The volume per atom and density shown here for 14 crystals of space group P4/mmm that contain iridium come from PBEsol calculations run in VASP.

\begin{tabular}{lrr}
\hline
crystal & volume per atom (Å³) & density (g/cm³) \\
\hline
Ti4Au3Ir & 16.1 & 12.5 \\
MnIr & 12.7 & 16.2 \\
Ti2Ta2NbIr5 & 15.2 & 16.5 \\
Nd2FeIrO6 & 11.7 & 9.0 \\
Al6CoPtIr4 & 13.2 & 12.4 \\
AgIr & 15.3 & 16.3 \\
Ti4Ag3Ir & 16.2 & 9.1 \\
RhIr & 13.8 & 17.8 \\
BaSrIr2O6 & 12.7 & 9.3 \\
Al2CuIr & 13.1 & 9.8 \\
Fe2Ni2Ir5Si & 12.4 & 16.3 \\
Ti4Cu3Ir & 14.1 & 8.4 \\
La2In8Ir & 24.5 & 8.6 \\
Al4Ir15 & 14.4 & 18.1 \\
\hline
\end{tabular}

Of all entries, Al4Ir15 has the highest density, at 18.1 g/cm³, and Ti4Cu3Ir the lowest, at 8.4 g/cm³. Volume per atom shows no clear dependence on density here. Dividing the mean atomic mass in u by the volume per atom in Å³ and multiplying by 1.6605 yields the density in g/cm³. Density rises at each step along Ti4Cu3Ir 8.4 g/cm³, Ti4Ag3Ir 9.1 g/cm³, Ti4Au3Ir 12.5 g/cm³, where one element moves down its group.